The maximum atomic spin moment and density of states near the Fermi level shown for these 17 films with (110) faces are calculated values, obtained with r2SCAN in the unnamed code.

\begin{tabular}{lrrrr}
\hline
crystal & crystal structure & film & max. spin moment of an atom (μB) & DOS within 0.2 eV of the Fermi level (states/eV per atom) \\
\hline
MnZn2CdO4(110) & – & 9 Å, Mn at the surface & 4.093 & 0.05 \\
VO2(110) & P4\_2/mnm & 12.8 Å & 1.087 & 0.29 \\
MnRhP4(110) & P2/m & 9.7 Å & 3.160 & 0.31 \\
Al2CoCu(110) & P4/mmm & 10.1 Å & 1.261 & 0.33 \\
FeCo(110) & CsCl type & 12.1 Å & 3.140 & 0.36 \\
La3Ce2C10(110) & – & 14 Å, Ce at the surface & 0.960 & 0.37 \\
MnAl2Ni(110) & P4/mmm & 5.9 Å & 3.887 & 0.43 \\
MnAlCo2(110) & Heusler & 4.0 Å & 3.542 & 0.50 \\
Al6Ni5Cu4Ru5(110) & – & 10 Å, Cu at the surface & 1.061 & 0.51 \\
Al5Co4Pt(110) & P4/mmm & 4.0 Å & 1.630 & 0.54 \\
Fe3Co5Pt2(110) & – & 10 Å, Pt at the surface & 3.057 & 0.58 \\
Mn5Zn2Al3Co10(110) & – & 10 Å, Zn at the surface & 3.456 & 0.69 \\
TiAlAg2(110) & P4/mmm & 4.2 Å & 1.351 & 0.71 \\
Al5CoRu4(110) & P4/mmm & 6.3 Å & 1.394 & 0.72 \\
FeRu2Pb(110) & Heusler & 6.6 Å & 3.358 & 0.74 \\
TaAlCo2(110) & Heusler & 4.2 Å & 0.959 & 0.81 \\
FeNi(110) & P4/mmm & 3.5 Å & 3.228 & 1.03 \\
\hline
\end{tabular}

The largest maximum atomic spin moment in the table belongs to MnZn2CdO4(110), at 4.093 μB, and the smallest maximum atomic spin moment to TaAlCo2(110), at 0.959 μB. Knowing the density of states near the Fermi level of a crystal here says little about its maximum atomic spin moment. Among the 5 crystals that contain manganese, the mean maximum atomic spin moment is 3.628 μB, compared with 1.874 μB among the others.